### Computed values of formation energy, effective electron mass and minimum direct gap across crystals that contain chlorine

The table below lists the formation energy, effective electron mass and minimum direct gap of 9 crystals that contain chlorine, calculated with PBEsol in VASP. Mean atomic masses are included for reference. They follow from the formula and are not outputs of the calculations.

\begin{tabular}{lrrrrr}
\hline
crystal & structure & formation energy (eV/atom) & mean atomic mass (u) & electron mass (mₑ) & minimum direct gap (eV) \\
\hline
Cs2Sn2BrCl5 & I4/mmm & -1.46 & 76 & 0.1 & 0.40 \\
Cs2SnPbBr5Cl & Amm2 & -1.40 & 103 & 0.2 & 0.78 \\
Na3Ag2Cl5 & Immm & -1.27 & 46 & 0.3 & 1.97 \\
LiAgBrCl & P3m1 & -1.05 & 58 & 0.3 & 2.10 \\
Ag6ICl5 & Cmmm & -0.39 & 79 & 0.2 & 2.26 \\
Cs2HgCl4 & P2\_1 & -1.47 & 87 & 0.6 & 2.93 \\
NaZnHCl2 & Pmmm & -0.96 & 32 & 0.8 & 3.34 \\
K3Ca2Cl7 & I4/mmm & -2.20 & 37 & 0.5 & 4.91 \\
KHClF & Ima2 & -1.82 & 24 & 0.5 & 5.19 \\
\hline
\end{tabular}

There is a general tendency for the effective electron mass to be larger in crystals with a larger minimum direct gap. The tendency does not hold for Ag6ICl5 and Na3Ag2Cl5: with 2.26 eV the minimum direct gap of Ag6ICl5 is larger than the 1.97 eV of Na3Ag2Cl5, while the effective electron mass of Ag6ICl5, 0.2 mₑ, is smaller than that of Na3Ag2Cl5, 0.3 mₑ. The comparison of KHClF with NaZnHCl2 gives a further counterexample. Here KHClF has the larger minimum direct gap (5.19 eV versus 3.34 eV), and its effective electron mass, at 0.5 mₑ, is nevertheless smaller than the value of 0.8 mₑ for NaZnHCl2. At the two ends of the range in minimum direct gap are Cs2Sn2BrCl5, with 0.40 eV, and KHClF, with 5.19 eV.